### On the elastic constant C11, elastic constant C44 and estimated Vickers hardness of crystals of space group P3m1

We calculated the elastic constant C11, elastic constant C44 and estimated Vickers hardness of 10 crystals of space group P3m1 with PET-MAD-S 1.6 in UPET. The table reports the results.

<table>
<tr><th>crystal</th><th>C11 (GPa)</th><th>C44 (GPa)</th><th>estimated Vickers hardness (GPa)</th></tr>
<tr><td>AlGaIn4Sb6</td><td>78.23</td><td>17.82</td><td>3.40</td></tr>
<tr><td>Al2InSb3</td><td>84.12</td><td>20.48</td><td>3.58</td></tr>
<tr><td>In3SbP2</td><td>92.38</td><td>23.39</td><td>3.87</td></tr>
<tr><td>AlGaIn4As6</td><td>99.69</td><td>25.03</td><td>4.46</td></tr>
<tr><td>GaInAs2</td><td>100.95</td><td>26.88</td><td>4.78</td></tr>
<tr><td>AlGaIn4P6</td><td>117.96</td><td>29.21</td><td>5.29</td></tr>
<tr><td>In6PN5</td><td>180.42</td><td>38.83</td><td>6.66</td></tr>
<tr><td>Si4GeC</td><td>173.89</td><td>58.90</td><td>9.41</td></tr>
<tr><td>AlGaIn4N6</td><td>245.39</td><td>57.23</td><td>10.19</td></tr>
<tr><td>GaBP2</td><td>212.88</td><td>69.64</td><td>12.21</td></tr>
</table>

The estimated Vickers hardness is highest for GaBP2 (12.21 GPa). It is lowest for AlGaIn4Sb6 (3.40 GPa). As a rule, a higher estimated Vickers hardness goes with a higher elastic constant C44, though the rule need not hold for every pair. Compare AlGaIn4N6 with Si4GeC. The estimated Vickers hardness is 10.19 GPa for AlGaIn4N6 and 9.41 GPa for Si4GeC. The elastic constant C44, however, is 57.23 GPa for AlGaIn4N6 and 58.90 GPa for Si4GeC, so it is lower for AlGaIn4N6. Of the crystals in the table, 3 contain antimony. Their estimated Vickers hardness averages 3.62 GPa, against 7.57 GPa for the others.